## Calculated density of states near the Fermi level and Fermi velocity for crystals of three elements

The table lists the density of states near the Fermi level and Fermi velocity of 13 crystals of three elements, calculated with r2SCAN in GPAW. Structures come from a prior relaxation with PBEsol. The mean atomic mass is not a calculated result but follows from the formula.

\begin{tabular}{lrrr}
\hline
crystal & DOS within 0.2 eV of the Fermi level (states/eV per atom) & mean Fermi velocity (×10⁵ m/s) & mean atomic mass (u) \\
\hline
NaAu2Sb (Heusler) & 0.27 & 8.4 & 135 \\
TiNbGe2 (R-3m) & 0.60 & 3.6 & 72 \\
HfGaNi2 (Heusler) & 0.66 & 3.8 & 91 \\
TiNbRu2 (P4/mmm) & 0.68 & 3.8 & 86 \\
TiVSi2 (Immm) & 0.56 & 4.6 & 39 \\
LiZn2Ni (Heusler) & 0.36 & 8.6 & 49 \\
ZrVN2 (P4/mmm) & 0.44 & 4.1 & 43 \\
AlIr2W (Heusler) & 1.27 & 2.7 & 149 \\
Ti2HgSn (Pmmm) & 0.69 & 3.4 & 104 \\
TaNbRu2 (P4/mmm) & 1.02 & 4.8 & 119 \\
V2SeS (P-6m2) & 0.82 & 3.2 & 53 \\
VMoC (R3m) & 0.72 & 3.7 & 53 \\
CaAlSi (P-6m2) & 0.30 & 7.1 & 32 \\
\hline
\end{tabular}

The highest density of states near the Fermi level in the table belongs to AlIr2W, at 1.27 states/eV per atom, and the lowest to NaAu2Sb, at 0.27 states/eV per atom. Where the Fermi velocity is higher, the density of states near the Fermi level is usually lower. Compare TaNbRu2 with TiNbGe2: the Fermi velocity is 4.8 ×10⁵ m/s against 3.6 ×10⁵ m/s, while the density of states near the Fermi level is 1.02 states/eV per atom against 0.60 states/eV per atom, so TaNbRu2 has the higher density of states near the Fermi level despite the higher Fermi velocity.